# Numerical results for crystals with the cubic perovskite structure: maximum zone-centre phonon frequency without LO shift and lattice parameter a

This table contains 6 crystals with the cubic perovskite structure. For each, the maximum zone-centre phonon frequency without LO shift and lattice parameter a were calculated with MACE-MPA-0 in MACE.

```
crystal,"max. phonon at Γ, no LO shift (cm⁻¹)",a (Å)
CsPbBr3,80,6.01
CsGaCl3,155,5.23
BaZrO3,477,4.26
SrZrO3,550,4.20
CaZrO3,597,4.16
AlGaO3,753,3.71
```

Ranking the crystals by maximum zone-centre phonon frequency without LO shift gives the sequence by lattice parameter a turned around, with no exception. In the series CaZrO3 597 cm⁻¹, SrZrO3 550 cm⁻¹, BaZrO3 477 cm⁻¹, one element moves down a group of the periodic table, and the maximum zone-centre phonon frequency without LO shift falls at every step.